# Density of states near the Fermi level, density, formation energy and mean nearest-neighbour distance for a set of crystals of space group R-3m

Here we collect calculated values of the density of states near the Fermi level, density, formation energy and mean nearest-neighbour distance for 17 crystals of space group R-3m. Every value comes from PBE calculations run in the unnamed code.

| crystal | DOS within 0.2 eV of the Fermi level (states/eV per atom) | density (g/cm³) | formation energy (eV/atom) | mean nearest-neighbour distance (Å) |
|---|---|---|---|---|
| FeCu4 | 0.517 | 8.63 | 0.066 | 2.55 |
| Al4CuIr | 0.343 | 6.02 | -0.454 | 2.53 |
| ZrZn2AuPd4 | 0.554 | 10.82 | -0.501 | 2.72 |
| Zr2Nb3N5 | 0.436 | 7.81 | -1.274 | 2.24 |
| TiAl4 | 0.580 | 3.09 | -0.104 | 2.79 |
| Nb4WSi5 | 0.653 | 6.88 | -0.074 | 2.55 |
| Cu3Pd3Sn2 | 0.342 | 9.99 | -0.257 | 2.68 |
| Ta2Nb3N5 | 0.417 | 10.93 | -0.912 | 2.20 |
| TaNb4C5 | 0.386 | 9.03 | -0.625 | 2.24 |
| Al2CuB6 | 0.163 | 3.93 | 0.048 | 1.95 |
| GaTlCo4Re2 | 0.964 | 13.33 | 0.364 | 2.46 |
| TiCo | 1.072 | 6.53 | -0.078 | 2.52 |
| CuPt | 0.441 | 15.34 | -0.164 | 2.68 |
| Nb3Mo2N5 | 0.608 | 8.50 | -0.581 | 2.18 |
| CuAu3I4 | 0.448 | 9.07 | 0.065 | 2.95 |
| AlInTe2 | 0.183 | 5.65 | -0.297 | 2.98 |
| Zn2Cu5 | 0.289 | 8.45 | -0.025 | 2.59 |

Of the crystals listed, CuPt has the highest density (15.34 g/cm³) and TiAl4 the lowest (3.09 g/cm³). The density and the density of states near the Fermi level show no obvious connection across these crystals.